Calculated effective hole mass, volume per atom, minimum optical phonon frequency and maximum zone-centre phonon frequency without LO shift of crystals that contain oxygen

The table below lists the effective hole mass, volume per atom, minimum optical phonon frequency and maximum zone-centre phonon frequency without LO shift of 6 crystals that contain oxygen, calculated at the PBEsol level with CP2K 2026.2.

```
crystal    structure  hole mass (mₑ)  volume per atom (Å³)  min. optical phonon at Γ (cm⁻¹)  max. phonon at Γ, no LO shift (cm⁻¹)
HfO2        fluorite           0.714                 10.45                           248.16                                   603
Lu2GaInO6      P-6m2           1.217                 12.93                           -55.83                                   685
ZrHfPb2O6       P4mm           0.515                 14.35                           -55.68                                   734
Ta2O5           Cmmm           2.054                 13.56                            21.43                                   845
LuVO4       I4_1/amd           6.356                 12.68                            89.71                                   909
Si3SnO8           P3           2.136                 17.29                           -68.59                                  1189
```

The effective hole mass ranges from 0.515 mₑ for ZrHfPb2O6 to 6.356 mₑ for LuVO4. The effective hole mass and the maximum zone-centre phonon frequency without LO shift tend to increase together, so that crystals whose effective hole mass is larger mostly show a higher maximum zone-centre phonon frequency without LO shift. This trend does not hold for every pair, however. Of HfO2 and ZrHfPb2O6, HfO2 has the larger effective hole mass (0.714 mₑ against 0.515 mₑ), yet its maximum zone-centre phonon frequency without LO shift (603 cm⁻¹) is lower than that of ZrHfPb2O6 (734 cm⁻¹). In the phonon frequencies listed in this table, negative values denote imaginary frequencies, which indicate that the structure is not stable in this form.